For this report, the bulk modulus, Poisson's ratio, shear modulus and maximum zone-centre phonon frequency without LO shift of 13 crystals that contain gallium were calculated with LDA using CP2K, and the results are collected in the following table.

| crystal | bulk modulus (GPa) | Poisson's ratio | shear modulus (GPa) | max. phonon at Γ, no LO shift (cm⁻¹) |
|---|---|---|---|---|
| AlGaIn2Sb4 (P-4m2) | 51.2 | 0.2754 | 27.1 | 320.08 |
| Ga4TeSeS2 (Pm) | 27.4 | 0.3298 | 10.5 | 371.90 |
| GaInS2 (R3m) | 36.2 | 0.2594 | 20.8 | 332.87 |
| AlGa2As3 (P3m1) | 73.9 | 0.2475 | 44.9 | 371.86 |
| Ga2TeSe (R3m) | 30.2 | 0.2540 | 17.8 | 295.10 |
| Al2GaInO6 (R3) | 218.7 | 0.2915 | 105.9 | 701.63 |
| GaInP2 (P-4m2) | 79.3 | 0.2718 | 42.7 | 347.27 |
| ZnAlGaSe4 (I-4) | 47.5 | 0.2492 | 28.6 | 374.98 |
| GaSb (zinc blende) | 55.6 | 0.2431 | 34.5 | 229.48 |
| AlGaIn2Sb3As (Amm2) | 53.4 | 0.2778 | 27.8 | 305.57 |
| Ga4Sb2AsP (I-4) | 67.3 | 0.2430 | 41.8 | 349.82 |
| GaTlTeSe (R3m) | 31.1 | 0.2659 | 17.2 | 238.76 |
| GaN (P-6m2) | 101.1 | 0.3002 | 46.6 | 743.08 |

The shear modulus ranges from 10.5 GPa for Ga4TeSeS2, which has the lowest shear modulus, up to 105.9 GPa for Al2GaInO6, which has the highest shear modulus. The bulk modulus and the shear modulus appear to be linked, since a higher bulk modulus generally comes with a higher shear modulus in this set.

AlGaIn2Sb4 does not follow this trend, however: its bulk modulus is higher than that of ZnAlGaSe4 (51.2 GPa against 47.5 GPa), yet its shear modulus, 27.1 GPa, is lower than the 28.6 GPa of ZnAlGaSe4. Among the 3 crystals that contain tellurium, the shear modulus averages 15.2 GPa, whereas the other crystals average 42.1 GPa.